Calculated values of maximum shift of a host atom and outward shift of the neighbours for tungsten vacancies

The following table contains calculated maximum shift of a host atom and outward shift of the neighbours for 12 tungsten vacancies. The calculations were done with EAM in LAMMPS 22 Jul 2025.

| crystal | crystal structure | defect | max. shift of a host atom (Å) | mean outward shift of neighbours (Å) |
|---|---|---|---|---|
| ZrW2 | cubic Laves | W vacancy, cell of 23 atoms | 0.140 | -0.121 |
| TaW | CsCl type | W vacancy, cell of 31 atoms | 0.112 | -0.112 |
| TaCoW2 | F-43m | W vacancy (next to 4 Co and 4 W), cell of 31 atoms | 0.129 | -0.074 |
| W4Mo3 | I4/mmm | W vacancy (next to 8 Mo), cell of 34 atoms | 0.085 | -0.059 |
| TaW5Mo2 | Pm | W vacancy (next to 1 Mo, 1 Ta and 6 W), cell of 31 atoms | 0.085 | -0.058 |
| W3Mo | P2/m | W vacancy (site 2 of 2), cell of 31 atoms | 0.078 | -0.056 |
| W6Mo | C2/m | W vacancy (next to 2 Mo and 6 W), cell of 27 atoms | 0.077 | -0.052 |
| WMo | C2/m | W vacancy (next to 2 Mo and 6 W), cell of 23 atoms | 0.069 | -0.049 |
| TiW | P2_1/m | W vacancy, cell of 31 atoms | 0.232 | -0.020 |
| AgW3 | P2/m | W vacancy (site 2 of 2), cell of 23 atoms | 0.199 | -0.012 |
| TaWMo | I4mm | W vacancy, cell of 26 atoms | 0.097 | -0.005 |
| Re2W | P-3m1 | W vacancy, cell of 23 atoms | 0.171 | -0.002 |

I obtain the largest outward shift of the neighbours for the W vacancy in Re2W, with -0.002 Å, and the smallest for the W vacancy in ZrW2, with -0.121 Å. For these crystals, knowing the maximum shift of a host atom says little about the outward shift of the neighbours.